The outward shift of the neighbours and maximum shift of a host atom shown here were obtained from PET-OMat-S calculations in UPET for 13 point defects in crystals that contain magnesium.

| crystal | crystal structure | defect | mean outward shift of neighbours (Å) | max. shift of a host atom (Å) |
|---|---|---|---|---|
| Mg | fcc | Mg vacancy, cell of 26 atoms | −0.02 | 0.017 |
| MgZnO2 | R-3m | Mg-on-Zn antisite, −1.5% biaxial strain in the (0001) plane, cell of 28 atoms | −0.03 | 0.028 |
| MgAlMo4 | C2/m | Al-on-Mg antisite, cell of 36 atoms | −0.02 | 0.060 |
| Y2Mg | R32 | Mg-on-Y antisite (next to 6 Mg and 6 Y), cell of 24 atoms | −0.02 | 0.060 |
| MgZn3SeS3 | R3m | Mg-on-Zn antisite (next to 3 S and 1 Se), cell of 32 atoms | 0.07 | 0.083 |
| SrMg4Ti | P-6m2 | Mg-on-Ti antisite, cell of 36 atoms | −0.06 | 0.115 |
| Mg3MnO4 | C2/m | O vacancy (next to 5 Mg and 1 Mn), cell of 31 atoms | 0.00 | 0.157 |
| MgCdSe2 | R3m | Se-on-Mg antisite, cell of 28 atoms | 0.11 | 0.171 |
| MgZn3O4 | Cm | Zn vacancy (site 1 of 3), −2.4% biaxial strain in the (11-20) plane, cell of 31 atoms | 0.12 | 0.184 |
| MgTi2NiO6 | R3 | Mg vacancy, cell of 39 atoms | 0.13 | 0.184 |
| Mg5Hg3 | P6_3/mcm | Hg-on-Mg antisite (5-fold site), cell of 32 atoms | −0.03 | 0.206 |
| MgZn5Cd2O8 | P3m1 | Zn-on-Cd antisite (site 2 of 2), cell of 48 atoms | −0.19 | 0.297 |
| MgGa3InCdO8 | R3m | O vacancy (next to 1 Cd and 3 Ga), cell of 27 atoms | −0.10 | 0.496 |

Across the table, the outward shift of the neighbours did not follow the maximum shift of a host atom in any clear way. Of all the crystals in the table, the O vacancy in MgGa3InCdO8 had the largest maximum shift of a host atom (0.496 Å), and the Mg vacancy in Mg had the smallest maximum shift of a host atom (0.017 Å).